**Crystals that contain chlorine compared by minimum direct gaps**

We calculated the minimum direct gaps of 10 crystals that contain chlorine with HSE06@PBE, using GPAW 26.7.0, and collected the results in the table below. For the structures, we relied on a prior relaxation with PBEsol. The mean atomic mass column is derived from the formula alone and is not part of the computed results.

| crystal | structure | mean atomic mass (u) | minimum direct gap (eV) |
|---|---|---|---|
| Li4AsCl | R-3m | 23 | 1.1 |
| NaZnHCl2 | Pmmm | 32 | 4.8 |
| Na3Li3I2Cl4 | P2/m | 40 | 4.0 |
| Ca3AsCl3 | Pm-3m | 43 | 2.8 |
| KAgCl2 | P4/mmm | 54 | 4.2 |
| NaAgBrCl | R3m | 62 | 3.7 |
| CsLuCl4 | R-3m | 75 | 6.5 |
| Sr2SbCl | P3m1 | 83 | 1.8 |
| Cs2ZrI3Cl3 | R3m | 94 | 3.3 |
| Tl3Br2Cl | P-6m2 | 135 | 2.4 |

We see no clear link between the minimum direct gap and the mean atomic mass for these crystals. For the minimum direct gap, the range runs from 1.1 eV for Li4AsCl up to 6.5 eV for CsLuCl4. Whether all of these crystals can be made is not something these calculations show, and a few exist only on paper.